## Calculated band gap and formation energy for crystals that contain gallium

Calculated values of band gap and formation energy follow for 12 crystals that contain gallium. Method: PBEsol. Program: Quantum ESPRESSO. The mean atomic mass is not a calculated result. It follows from the formula.

```
crystal             band gap (eV)  formation energy (eV/atom)  mean atomic mass (u)
Sc3GaO6 (R3)                 4.33                       -3.17                    30
Al4Ga4PN7 (Cm)               0.00                       -0.85                    32
AlGaCu2O4 (C2/m)             1.41                       -1.74                    36
Ga3BP3N (Amm2)               0.00                       -0.32                    41
Ga4C3 (R-3m)                 0.21                        0.51                    45
Ga7P5N2 (R3m)                0.00                       -0.27                    48
GaIrO4 (I4_1md)              0.00                       -1.28                    54
Al2Ga2Bi2S9 (Pbam)           1.16                       -0.64                    60
Ga2InAs2P (I-4m2)            0.35                       -0.27                    73
Ga2In4As3P3 (P1)             0.19                       -0.24                    76
Al2GaInSb4 (I-42m)           0.55                       -0.11                    91
TaGa2Ni (I4/mmm)             0.00                       -0.01                    95
```

The formation energy ranges from -3.17 eV/atom for Sc3GaO6 to 0.51 eV/atom for Ga4C3. The trend is positive. Crystals whose mean atomic mass is higher usually show a higher formation energy. The trend fails for Ga2InAs2P and Ga4C3. Of the two, Ga2InAs2P has the higher mean atomic mass, at 73 u against 45 u. Yet its formation energy of -0.27 eV/atom is lower than the 0.51 eV/atom of Ga4C3. For crystals that contain oxygen (3 of them), the average formation energy is -2.06 eV/atom. For the others it is -0.24 eV/atom. Some of these crystals exist only on paper. Calculations like these do not show which ones can be made.